### Point defects in crystals that contain aluminium: calculated substitution energy and maximum gap near the Fermi level

We calculated the substitution energy and maximum gap near the Fermi level for 11 point defects in crystals that contain aluminium and collected the results in the table below. The method was r2SCAN, and the program was GPAW.

| crystal | crystal structure | defect | substitution energy (eV) | max. gap near the Fermi level (eV) |
|---|---|---|---|---|
| AlGa2As3 | P6_3mc | Zn-doped, cell of 36 atoms | 0.82 | 1.1 |
| Al4SbP3 | Cm | S-doped, cell of 32 atoms | 0.34 | 1.0 |
| AlAs | zinc blende | Si-doped, cell of 54 atoms | 2.55 | 1.6 |
| Al5GaAs6 | Pmm2 | C-doped, cell of 24 atoms | 2.55 | 1.5 |
| InAlSb2 | R3m | Pb-doped, cell of 28 atoms | 1.08 | 0.3 |
| Al5As4P | R3m | In-doped, cell of 30 atoms | 0.60 | 1.7 |
| AlBN2 | P3m1 | Ge-doped, cell of 36 atoms | 2.73 | 2.1 |
| Al6Ge5 | R-3c | Zn-doped, cell of 44 atoms | 0.39 | 0.6 |
| Al2AsP | R3m | In-doped, cell of 28 atoms | 0.61 | 1.8 |
| Al5BN6 | R3 | Ge-doped, cell of 48 atoms | 3.21 | 2.9 |
| TaAlO4 | Cmmm | Zn-doped, cell of 24 atoms | 5.94 | 2.6 |

The substitution energy and the maximum gap near the Fermi level tended to move together. Crystals whose substitution energy was higher mostly had a maximum gap near the Fermi level that was larger. Not all crystals followed this. Compared with In-doped Al2AsP, C-doped Al5GaAs6 had a higher substitution energy, 2.55 eV against 0.61 eV, and still a smaller maximum gap near the Fermi level, 1.5 eV against 1.8 eV.

Likewise, Pb-doped InAlSb2 had a higher substitution energy than In-doped Al5As4P (1.08 eV versus 0.60 eV). Its maximum gap near the Fermi level, however, was smaller: we obtained 0.3 eV for Pb-doped InAlSb2 and 1.7 eV for In-doped Al5As4P. The substitution energy was highest for Zn-doped TaAlO4 at 5.94 eV and lowest for S-doped Al4SbP3 at 0.34 eV. The mean substitution energy was 0.52 eV for the 3 crystals that contain phosphorus and 2.41 eV for all the others.